**Band gaps across crystals of space group Cmmm that contain germanium, calculated values**

The band gaps of 12 crystals of space group Cmmm that contain germanium are tabulated below. I obtained them from calculations with PBEsol, carried out in FLEUR MaX-R8.1. Mean atomic mass is fixed by the formula, so it is not a result of these calculations.

| crystal | band gap (eV) | mean atomic mass (u) |
|---|---|---|
| ZrGe2SnO8 | 1.79 | 40 |
| CaGe2 | 0.00 | 62 |
| Hf2SiGeO8 | 1.60 | 49 |
| ZrGeO4 | 1.35 | 38 |
| Co3Si2Ge | 0.00 | 51 |
| Si3GeO8 | 3.85 | 24 |
| TaWGe4 | 0.00 | 109 |
| CaMgHfGe2 | 0.00 | 78 |
| Ge3PbO8 | 0.30 | 46 |
| SiGeO4 | 3.04 | 27 |
| WGeO4 | 0.00 | 53 |
| HfGeO4 | 1.61 | 53 |

Taking only the 8 crystals that contain oxygen, I get a mean band gap of 1.69 eV, compared with 0.00 eV for all other entries. In general, a larger band gap goes with a lower mean atomic mass in this set, with some exceptions. One exception is HfGeO4: its band gap is larger than that of Ge3PbO8 (1.61 eV against 0.30 eV), yet its mean atomic mass is higher (53 u against 46 u).